Below are Fermi velocity and density of states near the Fermi level for 14 crystals of space group Pmm2, as obtained from calculations with WC in GPAW 26.7.0. The crystal structures were relaxed with PBEsol beforehand. The mean atomic mass is not a calculated result. It follows from the chemical formula.

```
crystal   mean atomic mass (u)  mean Fermi velocity (×10⁵ m/s)  DOS within 0.2 eV of the Fermi level (states/eV per atom)
Ni2SiGe                  54.53                           5.868                                                        0.3
InFePN                   53.91                           3.834                                                        0.5
VAgSeO                   63.45                           2.856                                                        0.5
Co3Ir                    92.25                           2.608                                                        1.2
AlGaAsN                  46.41                           4.782                                                        0.2
Ta2SiGe                 115.65                           6.901                                                        0.4
InBSbP                   69.59                           6.919                                                        0.4
MnFeCoNi                 57.10                           2.298                                                        1.2
MgNbPBr                  57.02                           3.490                                                        0.6
VWN2                     65.70                           3.991                                                        0.5
HfFeCoNi                 87.99                           2.264                                                        0.9
MgVPBr                   46.53                           2.199                                                        0.7
PtRu3                   124.57                           3.871                                                        1.1
Fe2NiPt                  91.37                           2.928                                                        0.9
```

Density of states near the Fermi level and Fermi velocity tend to move in opposite directions here. Crystals with a higher density of states near the Fermi level mostly show a lower Fermi velocity. PtRu3 and VAgSeO do not follow this tendency. PtRu3 has the higher density of states near the Fermi level (1.1 states/eV per atom against 0.5 states/eV per atom), but its Fermi velocity is higher (3.871 ×10⁵ m/s against 2.856 ×10⁵ m/s). Averaged over the 3 entries that contain cobalt, the density of states near the Fermi level is 1.1 states/eV per atom, compared with 0.6 states/eV per atom for the rest.